# Computed values: minimum direct gaps of crystals of two elements

This table holds calculated minimum direct gaps for 10 crystals of two elements. The method was LDA, run in Quantum ESPRESSO. Before these calculations, the structures had been relaxed with PBEsol. Mean atomic mass depends only on the formula. It is not a result of the calculations.

| crystal | minimum direct gap (eV) | mean atomic mass (u) |
|---|---|---|
| ZnO (P4_2/mnm) | 0.744 | 41 |
| Nb2O5 (C2/m) | 2.994 | 38 |
| Ge3N4 (Fd-3m) | 2.079 | 39 |
| ZnS (R3m) | 1.987 | 49 |
| Ge3N4 (P6_3/m) | 2.154 | 39 |
| BN (zinc blende) | 8.727 | 12 |
| Si3N4 (P31c) | 4.557 | 20 |
| GaN (zinc blende) | 1.786 | 42 |
| Al2O3 (C2/m) | 4.846 | 20 |
| BeF2 (P6_222) | 7.896 | 16 |

Where the minimum direct gap is larger, the mean atomic mass is mostly lower. ZnS is an exception. Its minimum direct gap is larger than that of ZnO, 1.987 eV against 0.744 eV. Yet its mean atomic mass is higher, 49 u against 41 u.